### Maximum zone-centre phonon frequency without LO shift and mean nearest-neighbour distance across crystals of space group Pmmm

Here are 15 crystals of space group Pmmm, each with its maximum zone-centre phonon frequency without LO shift and mean nearest-neighbour distance as calculated with PBEsol in VASP 6.6.1.

```
crystal    max. phonon at Γ, no LO shift (cm⁻¹)  mean nearest-neighbour distance (Å)
MgAl3B8                                     964                               1.9459
HfSiSn2O8                                   863                               1.9574
Sc2GaInN4                                   618                               2.1857
LiGaS2                                      355                               2.3928
Co2NiPd                                     261                               2.4146
CoNiIrW                                     246                               2.5722
Ti2SiGe                                     369                               2.6161
LiYInP2                                     408                               2.6184
Ge4TeSe2S                                   182                               2.7485
Ta2AlCu                                     354                               2.7492
TiTaGe2                                     226                               2.7561
Ti2AlGa                                     323                               2.7602
InCuAu2                                     162                               2.8384
SrCaAsCl                                    229                               2.8884
CsCdI2Br                                    160                               3.0827
```

The mean nearest-neighbour distance is largest for CsCdI2Br (3.0827 Å) and smallest for MgAl3B8 (1.9459 Å). Crystals with a larger mean nearest-neighbour distance tend to have a lower maximum zone-centre phonon frequency without LO shift.

LiYInP2 and Co2NiPd run the other way. The mean nearest-neighbour distance of LiYInP2, at 2.6184 Å, is larger than the 2.4146 Å of Co2NiPd, yet the maximum zone-centre phonon frequency without LO shift of LiYInP2 is higher, at 408 cm⁻¹ against 261 cm⁻¹. Here is a further case. CoNiIrW has a mean nearest-neighbour distance of 2.5722 Å and a maximum zone-centre phonon frequency without LO shift of 246 cm⁻¹. Ta2AlCu has a larger mean nearest-neighbour distance of 2.7492 Å, yet its maximum zone-centre phonon frequency without LO shift is higher, at 354 cm⁻¹.